Using PBEsol in GPAW, we obtained the density of states near the Fermi level, mean nearest-neighbour distance and density of 8 crystals that contain silicon. The table shows them. Mean atomic masses are taken from the formula alone.

```
crystal     structure  mean atomic mass (u)  DOS within 0.2 eV of the Fermi level (states/eV per atom)  mean nearest-neighbour distance (Å)  density (g/cm³)
W3Si4Ge2         Fmm2                 89.90                                                      0.124                               2.6067             10.7
TiVSi2           Cmmm                 38.74                                                      0.663                               2.5081              4.8
VSiGe            Fdd2                 50.55                                                      0.615                               2.5070              6.3
Pd3PtSiGe3         Pm                 95.04                                                      0.292                               2.4631             10.1
LuCu2Si2       I4/mmm                 71.65                                                      0.199                               2.4554              8.0
HfCo2Si2       I4/mmm                 70.51                                                      0.504                               2.3492              9.0
SnGeSiC            Pm                 57.86                                                      0.305                               2.0964              5.3
Mo2Si3C5         P3m1                 33.62                                                      0.341                               1.9160              5.0
```

Mean atomic mass and density of states near the Fermi level mostly run in opposite directions. A higher mean atomic mass usually comes with a lower density of states near the Fermi level. VSiGe and Mo2Si3C5 go against this trend. The mean atomic mass of VSiGe is higher (50.55 u against 33.62 u). Yet its density of states near the Fermi level is higher: 0.615 states/eV per atom against 0.341 states/eV per atom.

The mean atomic mass of LuCu2Si2 (71.65 u) is close to that of HfCo2Si2 (70.51 u). The density of states near the Fermi level, however, is 0.199 states/eV per atom for LuCu2Si2 and 0.504 states/eV per atom for HfCo2Si2. The density of states near the Fermi level ranges from 0.124 states/eV per atom for W3Si4Ge2 to 0.663 states/eV per atom for TiVSi2.